# Calculated volume per atom, density and net spin moment per atom of crystals of space group Imm2

Listed: volume per atom, density and net spin moment per atom of 10 crystals of space group Imm2, computed with PBEsol in the unnamed code.

| crystal | volume per atom (Å³) | density (g/cm³) | net moment per atom (μB) |
|---|---|---|---|
| TbYAl8 | 18.5 | 4.152 | 0.58 |
| TiSi2SnC2 | 14.7 | 4.638 | 0.17 |
| Al2Co3GeO8 | 9.6 | 5.343 | 0.11 |
| LaCeZn4 | 20.5 | 7.306 | 0.06 |
| MnCoSn2 | 17.2 | 8.466 | 0.65 |
| Fe3CoNi3 | 10.7 | 8.884 | 1.57 |
| EuAlGa2Pt | 19.2 | 8.888 | 1.37 |
| EuAlPtGe2 | 19.4 | 8.905 | 1.35 |
| YHfCo11 | 12.2 | 9.549 | 1.12 |
| LaTbFe2Co2 | 15.1 | 9.674 | 1.80 |

At 9.674 g/cm³, the density of LaTbFe2Co2 is the highest in the table. The lowest is that of TbYAl8, at 4.152 g/cm³. A larger net spin moment per atom mostly goes with a higher density here. Against this trend, the density of TbYAl8 (4.152 g/cm³) is lower than that of LaCeZn4 (7.306 g/cm³), even though the net spin moment per atom of TbYAl8 (0.58 μB) is larger than that of LaCeZn4 (0.06 μB). These calculations do not establish that every crystal listed can be made. Some of them exist only on paper.